Below are the volume per atom and bulk modulus of 10 crystals that contain molybdenum. We calculated them with PET-MAD-S 1.6, using UPET 0.3.1.

| crystal | structure | volume per atom (Å³) | bulk modulus (GPa) |
|---|---|---|---|
| TaWMo2As6 | Cm | 18.13 | 98 |
| Al5Mo | P6_322 | 15.05 | 123 |
| TaNbMo2 | Heusler | 16.81 | 160 |
| NbMo2 | P-3m1 | 16.46 | 164 |
| MgNbMo2 | P2/m | 16.75 | 167 |
| MoSi2 | P6_222 | 13.24 | 169 |
| TaNbMoSi6 | P2 | 13.96 | 177 |
| WMoSO3 | Amm2 | 12.76 | 193 |
| MoB2 | P6/mmm | 8.76 | 219 |
| ZrTiMo2N4 | Pmm2 | 10.27 | 244 |

Crystals with a higher bulk modulus tend to have a smaller volume per atom. The rule is not strict. MgNbMo2 and Al5Mo break the pattern. With 167 GPa against 123 GPa, MgNbMo2 has the higher bulk modulus. Its volume per atom of 16.75 Å³ is larger than the 15.05 Å³ of Al5Mo. The bulk modulus ranges from 98 GPa for TaWMo2As6 to 244 GPa for ZrTiMo2N4. These results say nothing about whether each crystal can actually be made. Some of them exist only on paper.